### Computed mean nearest-neighbour distance and surface energy for films that contain germanium

The following table gives mean nearest-neighbour distance and surface energy for 9 films that contain germanium. The values were obtained from MACE-MPA-0 calculations performed with MACE.

```
crystal	crystal structure	film	mean nearest-neighbour distance (Å)	surface energy (J/m²)
Si2Ge2SnC(100)	Imm2	5.4 Å	2.17	0.61
Li2ZnGe(110)	F-43m	4.3 Å	2.59	0.62
SnGeSiC(11-20)	P3m1	5.6 Å	2.04	0.97
NiPtGe(100)	Pmmn	4.2 Å	2.37	1.21
ScVSi2Ge2(010)	Amm2	7.3 Å	2.52	1.24
LaMnFeGe2(100)	I-4m2	6.2 Å	2.52	1.32
MnAlGe(100)	P4/nmm	5.8 Å	2.48	1.40
ZnGeN2(100)	Pna2_1	11.0 Å	1.89	1.51
Mn2Co2SiGe(11-20)	P-6m2	7.9 Å	2.40	1.78
```

The mean nearest-neighbour distance ranges from 1.89 Å for ZnGeN2(100) to 2.59 Å for Li2ZnGe(110). For these crystals, surface energy and mean nearest-neighbour distance vary largely independently of one another.